**Calculated band gaps on the k-point mesh of crystals that contain oxygen**

The following 14 crystals that contain oxygen are listed with their band gaps on the k-point mesh, as calculated with r2SCAN in the program VASP. The crystal structures had been relaxed with PBE+U before these calculations. Gaps under 0.1 eV are given as zero. Unlike the other columns, the mean atomic mass is not calculated but taken from the formula of each crystal.

```
crystal       structure  mean atomic mass (u)  gap on the k-point mesh (eV)
CrSO4F             C2/c                 23.86                           2.5
NaVOF3             C2/m                 24.49                           1.7
RbNa2V3O9           P-1                 28.55                           3.1
VAs3O9               Cc                 32.28                           1.2
BaMn2Al2O6        I-42m                 36.11                           0.7
MnNi2O3            Immm                 36.72                           1.6
Sr3Cr2O6           R-3c                 42.08                           1.9
NaV2TlO6           C2/c                 42.52                           2.8
Rb2CoGe2O6       C222_1                 42.83                           1.5
Ti2Cr2Bi2O11       C2/m                 46.69                           0.0
BaLaMn2O6        P4/mmm                 48.21                           0.0
Dy2V2O7           Fd-3m                 48.99                           0.0
Ba3NbMnO7          Aea2                 55.99                           0.0
Mn2AgBiO4        P4/nmm                 61.34                           0.0
```

There is a tendency for the mean atomic mass to be lower where the band gap on the k-point mesh is larger. NaV2TlO6 and VAs3O9 go against this tendency. The band gap on the k-point mesh of NaV2TlO6 is larger (2.8 eV against 1.2 eV), while its mean atomic mass is higher: 42.52 u against 32.28 u.

RbNa2V3O9 is another exception: it has the larger band gap on the k-point mesh (3.1 eV against 2.5 eV for CrSO4F), yet its mean atomic mass is higher, at 28.55 u compared with 23.86 u. Grouping the table shows a mean band gap on the k-point mesh of 2.5 eV among the 3 crystals that contain sodium and of 0.9 eV among the remainder.